Elastic constant C44, maximum zone-centre phonon frequency without LO shift and Debye temperature of crystals of three elements: calculated values

We calculated the elastic constant C44, maximum zone-centre phonon frequency without LO shift and Debye temperature of 14 crystals of three elements with PET-OMAD-S, running UPET, and the values are set out in the table below.

<table>
<tr><th>crystal</th><th>structure</th><th>C44 (GPa)</th><th>max. phonon at Γ, no LO shift (cm⁻¹)</th><th>elastic Debye temperature (K)</th></tr>
<tr><td>Pb3TeSe2</td><td>P-3m1</td><td>43</td><td>127.4</td><td>181.2</td></tr>
<tr><td>ZnSn4Te5</td><td>I4/mmm</td><td>10</td><td>134.0</td><td>190.6</td></tr>
<tr><td>CaPd2Ge2</td><td>I4/mmm</td><td>34</td><td>240.9</td><td>255.5</td></tr>
<tr><td>In2SbP3</td><td>P-6m2</td><td>28</td><td>249.9</td><td>253.2</td></tr>
<tr><td>Cd5Se4S</td><td>R3m</td><td>13</td><td>272.1</td><td>182.5</td></tr>
<tr><td>MgNiAs</td><td>half-Heusler</td><td>45</td><td>286.1</td><td>370.2</td></tr>
<tr><td>In5As2P3</td><td>R3m</td><td>24</td><td>322.7</td><td>261.1</td></tr>
<tr><td>Bi2SO2</td><td>P-3m1</td><td>57</td><td>381.8</td><td>273.3</td></tr>
<tr><td>Ti4NbN5</td><td>R-3m</td><td>197</td><td>615.6</td><td>784.2</td></tr>
<tr><td>HfTa2C3</td><td>I4/mmm</td><td>120</td><td>661.6</td><td>501.1</td></tr>
<tr><td>AlIn2N3</td><td>P3m1</td><td>50</td><td>729.4</td><td>441.5</td></tr>
<tr><td>MgSiO3</td><td>R-3</td><td>103</td><td>774.0</td><td>918.2</td></tr>
<tr><td>TaGaC2</td><td>P6_3mc</td><td>43</td><td>805.9</td><td>372.0</td></tr>
<tr><td>Ge2SnN4</td><td>R3m</td><td>125</td><td>840.4</td><td>653.1</td></tr>
</table>

The highest Debye temperature in the table was that of MgSiO3, 918.2 K, and the lowest was that of Pb3TeSe2, 181.2 K. As a tendency, the Debye temperature increased along with the maximum zone-centre phonon frequency without LO shift across the table. This did not hold for TaGaC2 and Ti4NbN5. The maximum zone-centre phonon frequency without LO shift of TaGaC2 was higher (805.9 cm⁻¹ against 615.6 cm⁻¹), while its Debye temperature was lower (372.0 K against 784.2 K). Cd5Se4S and CaPd2Ge2 also ran against the tendency. Cd5Se4S had the higher maximum zone-centre phonon frequency without LO shift, 272.1 cm⁻¹ against 240.9 cm⁻¹, but its Debye temperature was lower, 182.5 K compared with 255.5 K. Splitting the table into the 3 crystals that contain nitrogen and the rest gave mean values of the Debye temperature of 626.3 K and 341.7 K, respectively.